## Crystals that contain selenium: minimum direct gap and effective electron mass

This table holds calculated minimum direct gap and effective electron mass for 12 crystals that contain selenium. The calculations used SCAN and were run in VASP. All structures had first been relaxed using r2SCAN. The mean atomic mass needs no calculation. It is fixed by the formula.

```
crystal	structure	minimum direct gap (eV)	mean atomic mass (u)	electron mass (mₑ)
K2SeOF4	Cmcm	5.6	31.14	2.5
NaHSeO4	P2_1/c	4.2	23.85	0.6
Al4CdAs4Se	R3m	2.0	59.90	0.3
RbLiSe	half-Heusler	2.6	57.13	0.3
Mg5TeSeS3	Imm2	2.6	42.43	0.3
Mg3SeS2	Cm	3.7	36.00	0.3
LiInSe2	I4/mcm	1.9	69.93	0.2
MgPb2TeSe2	I4/mmm	1.3	120.71	0.2
Cd3SeS2	Cm	1.2	80.05	0.1
RbAgSe	half-Heusler	0.7	90.77	0.1
Cd2SeS	Cm	1.2	83.96	0.1
Cd7Te5SeS	Cm	0.8	109.71	0.1
```

Of all crystals listed, K2SeOF4 has the largest minimum direct gap (5.6 eV) and RbAgSe the smallest (0.7 eV). Where the effective electron mass is larger, the minimum direct gap is mostly larger too. Some of these crystals exist only on paper. Calculations like these cannot show whether all of them can be made.